Results: band gap, mean nearest-neighbour distance and density of crystals that contain germanium

The values of band gap, mean nearest-neighbour distance and density shown here for 12 crystals that contain germanium come from SCAN+rVV10 calculations carried out in VASP 6.6.1. The column for mean atomic mass is derived from the formula alone and is not a calculated result.

| crystal | structure | mean atomic mass (u) | band gap (eV) | mean nearest-neighbour distance (Å) | density (g/cm³) |
|---|---|---|---|---|---|
| GeSe | CsCl type | 75.80 | 0.000 | 2.972 | 6.2 |
| GeTe2 | CdI2 type | 109.28 | 0.000 | 2.902 | 6.8 |
| Ge2SeS | R-3m | 64.07 | 0.000 | 2.725 | 5.2 |
| CdAg2GeTe4 | I-42m | 113.90 | 0.000 | 2.676 | 6.0 |
| SiGe2Sn | Pmm2 | 73.01 | 0.000 | 2.478 | 4.9 |
| GeS | P3m1 | 52.34 | 0.656 | 2.415 | 3.7 |
| CdGeP2 | I-42d | 61.75 | 1.180 | 2.385 | 4.6 |
| Si3Ge3PbC | P3m1 | 65.17 | 0.000 | 2.247 | 5.3 |
| Si3Ge3SnC | P3m1 | 54.11 | 0.000 | 2.235 | 4.6 |
| TaSi3Ge3C | P3m1 | 61.89 | 0.000 | 2.212 | 5.6 |
| GeC | P6_3mc | 42.32 | 2.383 | 1.974 | 5.9 |
| Mg2TiGeO6 | C2/m | 26.51 | 2.666 | 1.940 | 4.7 |

The density and the mean atomic mass go roughly together in this table, in that a higher density usually comes with a higher mean atomic mass. This does not hold for GeC and SiGe2Sn. The density of GeC is higher (5.9 g/cm³ against 4.9 g/cm³), but its mean atomic mass of 42.32 u is lower than the 73.01 u of SiGe2Sn. Why is SiGe2Sn less dense than GeC when its atoms are heavier? Its volume per atom is 24.556 Å³, against 11.880 Å³ for GeC, and that is what decides it.